**Calculated volume per atom, formation energy and density for crystals of space group Pmm2**

This entry records volume per atom, formation energy and density for 7 crystals of space group Pmm2. None of the values are measured: each comes from an r2SCAN calculation in the unnamed plane-wave code.

```json
[
  {"crystal": "Cs2Ca2Br3Cl3", "volume per atom (Å³)": 34.4, "formation energy (eV/atom)": -2.4893, "density (g/cm³)": 3.336},
  {"crystal": "TaV2MoSi4", "volume per atom (Å³)": 14.1, "formation energy (eV/atom)": -0.2572, "density (g/cm³)": 7.228},
  {"crystal": "BaSrHfTiO6", "volume per atom (Å³)": 13.4, "formation energy (eV/atom)": -3.5262, "density (g/cm³)": 6.772},
  {"crystal": "Ta2WMoP4", "volume per atom (Å³)": 15.1, "formation energy (eV/atom)": -0.7838, "density (g/cm³)": 10.520},
  {"crystal": "VWSiC", "volume per atom (Å³)": 12.5, "formation energy (eV/atom)": -0.0791, "density (g/cm³)": 9.155},
  {"crystal": "Co5Rh", "volume per atom (Å³)": 11.4, "formation energy (eV/atom)": 0.0138, "density (g/cm³)": 9.694},
  {"crystal": "RhRu5", "volume per atom (Å³)": 13.5, "formation energy (eV/atom)": -0.0005, "density (g/cm³)": 12.452}
]
```

Of the crystals listed, RhRu5 has the highest density, at 12.452 g/cm³, whilst Cs2Ca2Br3Cl3 has the lowest, at 3.336 g/cm³. There is a general tendency in the table for a higher formation energy to go with a higher density, although it does not hold for every pair. It does not hold for VWSiC against Ta2WMoP4: formation energy -0.0791 eV/atom against -0.7838 eV/atom, but density 9.155 g/cm³ against 10.520 g/cm³, so the density of VWSiC is lower.